Density and volume per atom for a set of elemental crystals

For 8 elemental crystals, the table gives density and volume per atom. The values come from LDA calculations run in CP2K.

| crystal | density (g/cm³) | volume per atom (Å³) |
|---|---|---|
| Ge (Ia-3) | 6.0 | 20.118 |
| As (Pm-3m) | 6.5 | 19.134 |
| Te (P4/mmm) | 6.8 | 31.387 |
| In (P6_3/mmc) | 7.7 | 24.849 |
| In (I4/mmm) | 7.7 | 24.802 |
| Co (bcc) | 9.5 | 10.328 |
| Ni (bcc) | 9.6 | 10.144 |
| Bi (R-3m) | 10.2 | 33.873 |

The volume per atom is largest for Bi and smallest for Ni, at 33.873 Å³ and 10.144 Å³ respectively. Volume per atom does not follow density in any clear way here. The density of a crystal follows from two numbers: the mean atomic mass in u and the volume per atom in Å³. Their ratio, times 1.6605, is the density in g/cm³.